Below are density and density of states at the Fermi level of 7 crystals that contain niobium, all computed with PBE in CP2K.

| crystal | structure | density (g/cm³) | DOS at the Fermi level (states/eV per atom) |
|---|---|---|---|
| TiNb | CsCl type | 6.677 | 2.1 |
| TiNbMo2 | Heusler | 8.403 | 1.2 |
| Nb2S5 | Cmmm | 3.317 | 0.6 |
| TiNbSe4 | Cmmm | 5.357 | 0.6 |
| Ta2NbSi6 | C222 | 7.827 | 0.4 |
| ZrNbPb2O6 | Pmm2 | 7.949 | 0.3 |
| YNbC2 | R-3m | 6.473 | 0.2 |

Of all entries, TiNbMo2 has the highest density (8.403 g/cm³) and Nb2S5 the lowest (3.317 g/cm³). No clear link between density and density of states at the Fermi level appears here.